Crystals that contain tungsten compared by density and Fermi velocity

This table holds density and Fermi velocity for 7 crystals that contain tungsten. The values come from r2SCAN calculations run in GPAW 26.7.0.

| crystal | structure | density (g/cm³) | mean Fermi velocity (×10⁵ m/s) |
|---|---|---|---|
| HfWC2 | R-3m | 14.226 | 6.40 |
| AlW | P4/mmm | 11.422 | 8.05 |
| ZrWC2 | Pmm2 | 10.489 | 3.10 |
| CoIrRuW | Pmmm | 16.599 | 5.16 |
| CuW | R-3m | 14.512 | 6.05 |
| TiTaW2 | Pmmm | 15.041 | 4.59 |
| ReW3 | Immm | 19.558 | 6.47 |

In this table, the density and the Fermi velocity are not related in any clear way.